# Net spin moments per atom computed for crystals of space group Cmcm

What follows is a table of net spin moments per atom for 6 crystals of space group Cmcm, computed with LDA in CP2K. The crystal structures themselves had been relaxed beforehand with a different method, PBE. The mean atomic mass is not a result of the calculations. It follows directly from the formula.

| crystal | mean atomic mass (u) | net moment per atom (μB) |
|---|---|---|
| ZrCoH3 | 30.6 | 0.1 |
| MnAsO4 | 32.3 | 0.7 |
| Fe2NiB3 | 33.8 | 0.2 |
| FeAgO2 | 48.9 | 0.0 |
| FeNi2 | 57.7 | 1.4 |
| MnPO4 | 25.0 | 0.7 |

Of the crystals in the table, FeNi2 has the largest net spin moment per atom (1.4 μB) and FeAgO2 the smallest net spin moment per atom (0.0 μB). The net spin moment per atom does not follow the mean atomic mass in any obvious way in this set.